Calculated Young's modulus, longitudinal speed of sound and density of crystals of space group Cmm2

The Young's modulus, longitudinal speed of sound and density in this table belong to 14 crystals of space group Cmm2 and result from calculations with r2SCAN in the unnamed code.

| crystal | Young's modulus (GPa) | longitudinal speed of sound (km/s) | density (g/cm³) |
|---|---|---|---|
| SiGeSn2O8 | 328 | 8.04 | 6.31 |
| Mg2TaSb3O12 | 265 | 7.13 | 6.43 |
| Mg2BiSb3O12 | 244 | 6.83 | 6.49 |
| SiGePb2O8 | 226 | 6.18 | 8.06 |
| Mg2Bi3SbO12 | 199 | 5.87 | 7.40 |
| Al2In2AsP3 | 102 | 5.70 | 3.98 |
| TaWMo2 | 307 | 5.44 | 14.26 |
| TaNbMo2 | 214 | 5.36 | 11.57 |
| Ga2In2AsP3 | 105 | 5.21 | 4.74 |
| TaNbW2 | 235 | 4.79 | 15.83 |
| BeCd3Se2S2 | 60 | 4.30 | 4.97 |
| ZnCd3Te2S2 | 47 | 3.76 | 5.28 |
| FeCu3Se2S2 | 53 | 3.70 | 4.87 |
| ZnCd3Te2Se2 | 45 | 3.54 | 5.60 |

The longitudinal speed of sound is highest for SiGeSn2O8, at 8.04 km/s, and lowest for ZnCd3Te2Se2, at 3.54 km/s. Sort the table by Young's modulus, and the longitudinal speed of sound mostly increases along with it. Compare TaNbW2 and Al2In2AsP3: the Young's modulus is 235 GPa for TaNbW2 and 102 GPa for Al2In2AsP3, while the longitudinal speed of sound is 4.79 km/s and 5.70 km/s. So TaNbW2 has the higher Young's modulus but a lower longitudinal speed of sound. Another exception appears for TaWMo2 and SiGePb2O8. The Young's modulus of TaWMo2 is higher than that of SiGePb2O8, at 307 GPa versus 226 GPa, but TaWMo2 has a lower longitudinal speed of sound: 5.44 km/s compared with 6.18 km/s. Split the table into the 5 crystals that contain oxygen and the rest. The mean longitudinal speed of sound is 6.81 km/s in the first group and 4.64 km/s in the second. Not every crystal here is known to exist. Calculations of this kind do not show which ones can be made.